### Crystals with the zinc-blende structure: minimum direct gaps

The table holds calculated minimum direct gaps for 7 crystals with the zinc-blende structure. The method was B3PW91, and the program was PySCF 2.15.1. The atomic positions and cells had already been relaxed with PBEsol. Note the mean atomic mass column. It is taken from the formula, not from the calculations.

```
crystal	mean atomic mass (u)	minimum direct gap (eV)
CsF	75.95	7.593
BAs	42.87	4.611
ZnS	48.72	3.580
CdS	72.23	2.336
GaSb	95.74	1.044
InSb	118.29	0.607
HgS	116.33	0.378
```

The minimum direct gap ranges from 0.378 eV for HgS to 7.593 eV for CsF. Sort the crystals by minimum direct gap. The mean atomic mass then mostly falls. So a larger minimum direct gap tends to mean a lower mean atomic mass. Not every pair follows the trend. Take CsF and ZnS, with a minimum direct gap of 7.593 eV and 3.580 eV. The mean atomic mass values are 75.95 u and 48.72 u. So the mean atomic mass of CsF is higher, against the trend. Going down the group in ZnS 3.580 eV, CdS 2.336 eV, HgS 0.378 eV, the minimum direct gap falls step by step.